### Calculated minimum optical phonon frequency and density for a set of crystals that contain scandium

We report minimum optical phonon frequency and density of 11 crystals that contain scandium, all computed with MACE-MPA-0 using MACE.

| crystal | structure | min. optical phonon at Γ (cm⁻¹) | density (g/cm³) |
|---|---|---|---|
| Sc2GaInSiO8 | Cm | -87.18 | 4.7 |
| LiScNb2O6 | P4/mmm | -289.50 | 4.4 |
| La2ScGaO6 | Fm-3m | -244.89 | 6.4 |
| LaScSi2O7 | C2 | 79.08 | 4.1 |
| YSc3Al2N6 | C2/m | -223.90 | 4.5 |
| KScZr2O6 | P4/mmm | -315.25 | 4.3 |
| Sc2AlCo | P4/mmm | 142.48 | 4.2 |
| ScTaCO | P-6m2 | 76.33 | 9.3 |
| YSc2Ga3N6 | Pm | -159.09 | 5.8 |
| Sc2Al5BN8 | P3m1 | -57.57 | 3.3 |
| LaYSc2O6 | P3m1 | 76.07 | 5.2 |

Extremes of minimum optical phonon frequency: Sc2AlCo at 142.48 cm⁻¹ and KScZr2O6 at -315.25 cm⁻¹. Here the minimum optical phonon frequency does not follow the density in any evident way. The table reports imaginary phonon frequencies as negative values. Any such value means the structure is not stable in this form. Such calculations do not show whether all of these crystals can be made, and some exist only on paper.